# Density and minimum optical phonon frequency for a set of crystals that contain germanium

This section collects density and minimum optical phonon frequency for 14 crystals that contain germanium. The values are results of PET-OMAD-S calculations carried out with UPET.

| crystal | structure | density (g/cm³) | min. optical phonon at Γ (cm⁻¹) |
|---|---|---|---|
| TaWSi2Ge2 | Cmmm | 10.7 | 133.0 |
| SrHfCu8Ge2 | Cmmm | 8.8 | 56.0 |
| HfTi3Si2Ge2 | Pmm2 | 6.9 | 56.0 |
| GePbTeS | Pmm2 | 6.8 | −164.6 |
| WGeO4 | I-4m2 | 6.4 | 21.3 |
| Ge9Pb | Cm | 5.9 | 36.9 |
| CaZn2Ge2 | P4/nmm | 5.6 | 33.0 |
| SiGe5N8 | I-4 | 5.4 | 149.8 |
| Ge2SeS | P4/mmm | 5.2 | −117.5 |
| SiGe3Sn2 | Cm | 5.2 | 38.1 |
| Si5Ge7Sn2 | Imm2 | 4.6 | 38.2 |
| Mg2ZnGe3S6 | P2/m | 4.0 | 33.3 |
| Si4Ge2C | Cm | 3.7 | 81.0 |
| Si9Ge | Imm2 | 2.7 | 92.5 |

The minimum optical phonon frequency does not follow the density in any evident way for this set of crystals. A similar density does not imply a similar minimum optical phonon frequency here. For HfTi3Si2Ge2 the density is 6.9 g/cm³ and the minimum optical phonon frequency 56.0 cm⁻¹, for GePbTeS the density is 6.8 g/cm³ and the minimum optical phonon frequency −164.6 cm⁻¹. The 3 crystals that contain sulfur have a mean minimum optical phonon frequency of −82.9 cm⁻¹, the others one of 66.9 cm⁻¹.

Imaginary phonon frequencies are reported here as negative values. If the table contains any, the structure in this form is not stable.